### Results for point defects in crystals that contain magnesium: maximum gap near the Fermi level, outward shift of the neighbours, maximum atomic spin moment and maximum shift of a host atom

VASP was used with PBEsol to calculate the maximum gap near the Fermi level, outward shift of the neighbours, maximum atomic spin moment and maximum shift of a host atom of 10 point defects in crystals that contain magnesium. The table gives the results.

```
crystal    crystal structure                                             defect  max. gap near the Fermi level (eV)  mean outward shift of neighbours (Å)  max. spin moment of an atom (μB)  max. shift of a host atom (Å)
KMgF3       cubic perovskite                        K vacancy, cell of 34 atoms                               7.196                                  0.07                             0.054                          0.077
MgTi2NiO6                 R3                Ti-on-Ni antisite, cell of 40 atoms                               0.815                                 −0.07                             1.241                          0.098
MgMn3Te4               P-4m2                Mn-on-Mg antisite, cell of 32 atoms                               1.101                                 −0.09                             4.131                          0.095
Mg2Ti3O8              P6_3mc         Mg vacancy (4-fold site), cell of 25 atoms                               1.954                                  0.15                             0.520                          0.179
MgMnO2                P2_1/m  Mn-on-Mg antisite (site 2 of 2), cell of 32 atoms                               0.642                                  0.05                             4.319                          0.080
MgFeF4                  Cmmm                       Fe vacancy, cell of 23 atoms                               1.438                                  0.12                             4.058                          0.201
MgTi2CdO6                 R3                Ti-on-Mg antisite, cell of 40 atoms                               2.901                                 −0.07                             0.700                          0.087
MgSnO3                   R-3                Mg-on-Sn antisite, cell of 40 atoms                               2.638                                  0.01                             0.194                          0.082
MgCr2O4               spinel                Mg-on-Cr antisite, cell of 28 atoms                               0.689                                  0.08                             2.799                          0.100
MgZn2O3                I-4m2                       Zn vacancy, cell of 29 atoms                               1.653                                  0.23                             0.254                          0.260
```

- Crystals with a larger maximum atomic spin moment mostly have a smaller maximum gap near the Fermi level.
- The Mn-on-Mg antisite in MgMn3Te4 is an exception. Its maximum atomic spin moment is larger than that of the Mg-on-Cr antisite in MgCr2O4, 4.131 μB against 2.799 μB. Yet its maximum gap near the Fermi level is larger, 1.101 eV against 0.689 eV.
- The tendency fails for the Fe vacancy in MgFeF4 and the Ti-on-Ni antisite in MgTi2NiO6 too. With 4.058 μB against 1.241 μB, the Fe vacancy in MgFeF4 has the larger maximum atomic spin moment. Its maximum gap near the Fermi level, 1.438 eV, is larger than the 0.815 eV found for the Ti-on-Ni antisite in MgTi2NiO6.